This table brings together the longitudinal speed of sound, shear modulus and lattice parameter a of 19 crystals of the Cu3Au type. The numbers come from calculations with PET-MAD-S 1.6 in UPET. The mean atomic mass listed for each crystal is fixed by its formula and is not an outcome of the calculations.

```
crystal,longitudinal speed of sound (km/s),shear modulus (GPa),a (Å),mean atomic mass (u)
Cu3Rh,4.734,58.6,3.65,73.39
CuRh3,5.371,88.1,3.76,93.07
Al3Rh,6.347,64.3,3.83,45.96
TaRh3,5.538,143.4,3.87,122.42
ZnPt3,4.061,68.2,3.90,162.66
TaIr3,5.106,208.9,3.90,189.40
HfIr3,4.902,180.0,3.95,188.79
AuPd3,3.892,38.1,3.97,129.06
AgPt3,3.752,46.3,3.97,173.28
Pd3Sn,4.265,53.9,4.00,109.49
CdPt3,3.722,51.5,4.01,174.41
InPt3,3.832,63.8,4.02,175.01
LuPd3,3.999,53.4,4.05,123.56
YPt3,3.905,68.9,4.11,168.54
Al3In,4.606,15.0,4.18,48.94
Mg3Sn,4.810,28.6,4.45,47.91
ZrIn3,3.220,12.5,4.47,108.92
AuSn3,2.735,9.9,4.57,138.28
NaIn3,2.896,14.3,4.65,91.86
```

At the top of the range, the longitudinal speed of sound of Al3Rh is highest, at 6.347 km/s. At the bottom sits AuSn3, with 2.735 km/s. On the whole, the lattice parameter a and the longitudinal speed of sound run against each other: where the lattice parameter a is larger, the longitudinal speed of sound tends to be lower. Not every crystal fits, though. Mg3Sn has a lattice parameter a of 4.45 Å against 3.97 Å for AgPt3, but its longitudinal speed of sound, at 4.810 km/s, is higher than the 3.752 km/s of AgPt3. The mean longitudinal speed of sound is 5.498 km/s among the 4 crystals that contain rhodium and 3.980 km/s among the rest.